### Table of net spin moment per atom and volume per atom for crystals that contain iron

This page collects 10 crystals that contain iron together with their net spin moment per atom and volume per atom, which we calculated with PBE using Quantum ESPRESSO.

```
crystal                     net moment per atom (μB)  volume per atom (Å³)
LaFeSe3 (cubic perovskite)                       0.6                  22.7
ZnCdFeNi (Pmm2)                                  0.8                  14.3
MnFeNiPd (Pmmm)                                  1.9                  13.2
SrCaFe2O4 (I4/mmm)                               0.8                  12.8
FeCoB2 (Pmn2_1)                                  0.3                   7.8
FePd (NiAs type)                                 1.6                  14.0
FePt3 (P4/mmm)                                   0.0                  14.9
Fe2Co21B6 (Fm-3m)                                1.1                   9.7
Fe3Si (Fm-3m)                                    1.3                  11.0
FeNi2SbO6 (R3)                                   0.5                  10.4
```

MnFeNiPd shows the largest net spin moment per atom in this set, 1.9 μB, and FePt3 the smallest, 0.0 μB. Knowing the net spin moment per atom of a crystal here does not tell you much about its volume per atom, since the two are not related in any obvious way.